### Poisson's ratio and shear modulus of crystals that contain hafnium

The values below are calculated with SevenNet-l3i5+D3(BJ) in SevenNet and cover the Poisson's ratio and shear modulus of 14 crystals that contain hafnium. The mean atomic mass follows from the formula alone and is not a result of the calculations.

```
crystal,structure,Poisson's ratio,mean atomic mass (u),shear modulus (GPa)
Hf3TiS8,P2/m,0.2251,70,30.62
HfS2,CdI2 type,0.2363,81,29.44
Zr2Hf3S10,C2/m,0.2412,69,27.80
Hf2SnS6,C2/m,0.2505,74,25.77
HfSe2,CdI2 type,0.2604,112,22.10
Hf2SnSe4S2,Cm,0.2615,95,19.30
BaCaHf2O6,P4/mmm,0.2708,63,90.34
HfTiI8,P2,0.2782,124,6.52
SrCaHf2O6,Imm2,0.2799,58,84.69
HfO2,rutile,0.3093,70,96.68
Hf2SiGeO8,I-4,0.3250,49,93.30
HfTi3Se8,P1,0.3309,79,26.97
ZrHfO4,Pmmn,0.3538,56,57.45
HfGeO4,P2/c,0.3646,53,52.39
```

HfO2 has the highest shear modulus in the table (96.68 GPa), and HfTiI8 has the lowest shear modulus (6.52 GPa). The data show a broad trend in which the mean atomic mass is lower where the shear modulus is higher. HfO2 departs from this trend: its shear modulus is higher than that of HfGeO4 (96.68 GPa against 52.39 GPa), yet its mean atomic mass is higher (70 u against 53 u). Crystals that contain oxygen, 6 in number, reach a mean shear modulus of 79.14 GPa, while the others reach 23.57 GPa.